Band gap and ionisation energy of films with (11-20) faces from calculation

We calculate the band gap and ionisation energy of 14 films with (11-20) faces with HSE03, using VASP 6.6.1, and collect the results in the table below. All calculations use geometries relaxed beforehand with PBE.

```
crystal,crystal structure,film,band gap (eV),ionisation energy (eV)
In2PN(11-20),P3m1,5.8 Å,1.1,5.6
Si3Sn(11-20),P3m1,"4.1 Å, H-capped",3.2,5.8
Al5As4P(11-20),R3m,4.0 Å,2.5,6.1
GaInAs2(11-20),P3m1,8.4 Å,1.6,5.4
CdS(11-20),–,"8 Å, S at the surface",2.6,6.6
ScCuTe2(11-20),P3m1,8.5 Å,1.6,5.4
TiSiC2(11-20),P3m1,9.7 Å,1.5,4.5
BeSe(11-20),–,"11 Å, Se at the surface",3.8,6.5
In2AsP(11-20),P3m1,8.6 Å,1.7,5.5
SnPb2TeS2(11-20),P3m1,4.3 Å,1.8,4.9
GaInSb2(11-20),P3m1,4.5 Å,1.8,5.4
Sc2CS(11-20),P3m1,5.7 Å,1.5,3.7
CdZnS2(11-20),R3m,8.0 Å,2.8,6.6
Pb5TeS4(11-20),R-3m,8.6 Å,1.7,5.0
```

Of all entries, BeSe(11-20) shows the largest band gap (3.8 eV) and In2PN(11-20) the smallest (1.1 eV). As the band gap rises, the ionisation energy tends to rise too. SnPb2TeS2(11-20) and In2PN(11-20) go against the tendency. The band gap of SnPb2TeS2(11-20) is larger (1.8 eV, compared with 1.1 eV), and still its ionisation energy is lower: 4.9 eV compared with 5.6 eV.